Calculated bulk modulus and Poisson's ratio of crystals of space group P-3m1

The following table summarizes the bulk modulus and Poisson's ratio calculated for 15 crystals of space group P-3m1, where every calculation used PET-OMAD-S in UPET 0.3.1.

| crystal | bulk modulus (GPa) | Poisson's ratio |
|---|---|---|
| HfMo3N4 | 319 | 0.26 |
| HfNbAlN3 | 263 | 0.26 |
| ScAlInN3 | 201 | 0.22 |
| Al3Co2Ir | 196 | 0.28 |
| Ti4W5 | 186 | 0.41 |
| Pd3Si2 | 156 | 0.42 |
| Sc3AgIr2 | 137 | 0.35 |
| AlIn2Ni3 | 137 | 0.37 |
| CuAuSb2 | 91 | 0.38 |
| InAu2Sn | 85 | 0.38 |
| Ca2MgSe3 | 53 | 0.24 |
| SrCd2As2 | 52 | 0.27 |
| Y3Mg2Tl | 47 | 0.31 |
| BaPb2As2 | 34 | 0.36 |
| RbAu3Se2 | 13 | 0.28 |

The bulk modulus is highest for HfMo3N4 (319 GPa) and lowest for RbAu3Se2 (13 GPa). In this set of crystals, knowing the Poisson's ratio gives little indication of the bulk modulus. The 3 crystals that contain nitrogen have a mean bulk modulus of 261 GPa, while the remaining ones average 99 GPa.